The table below lists the maximum atomic spin moment and maximum gap near the Fermi level of 8 point defects in crystals that contain oxygen, calculated with PBEsol in VASP 6.6.1.

| crystal | crystal structure | defect | max. spin moment of an atom (μB) | max. gap near the Fermi level (eV) |
|---|---|---|---|---|
| FeOF | Pmn2_1 | O vacancy, cell of 23 atoms | 3.546 | 0.22 |
| BaNiO3 | P6_3mc | Au-doped, cell of 30 atoms | 0.327 | 0.88 |
| BaSnO3 | cubic perovskite | 25% V | 0.948 | 2.09 |
| Ta2O5 | Pbam | Mo-doped, cell of 28 atoms | 0.645 | 2.23 |
| La2SiO5 | P2_1/c | Sb-doped, cell of 32 atoms | 0.231 | 2.24 |
| SrSnO3 | Imma | Sr-on-Sn antisite, cell of 30 atoms | 0.178 | 2.66 |
| ScNbO4 | P2/c | Sc-on-Nb antisite, cell of 24 atoms | 0.298 | 3.37 |
| SiO2 | I-4m2 | 10% Bi | 0.247 | 4.20 |

- Of all entries, the O vacancy in FeOF had the largest maximum atomic spin moment (3.546 μB) and the Sr-on-Sn antisite in SrSnO3 the smallest (0.178 μB).
- As a rule, where the maximum atomic spin moment was larger, the maximum gap near the Fermi level was smaller.
- The Sc-on-Nb antisite in ScNbO4 and Sb-doped La2SiO5 went against this trend. The Sc-on-Nb antisite in ScNbO4 had the larger maximum atomic spin moment of the two (0.298 μB against 0.231 μB), yet its maximum gap near the Fermi level was larger: 3.37 eV against 2.24 eV.
- Comparing SiO2 with 10% Bi with the Sr-on-Sn antisite in SrSnO3 gave one more exception. For SiO2 with 10% Bi, the maximum atomic spin moment was larger (0.247 μB as opposed to 0.178 μB), whereas the maximum gap near the Fermi level was larger (4.20 eV as opposed to 2.66 eV).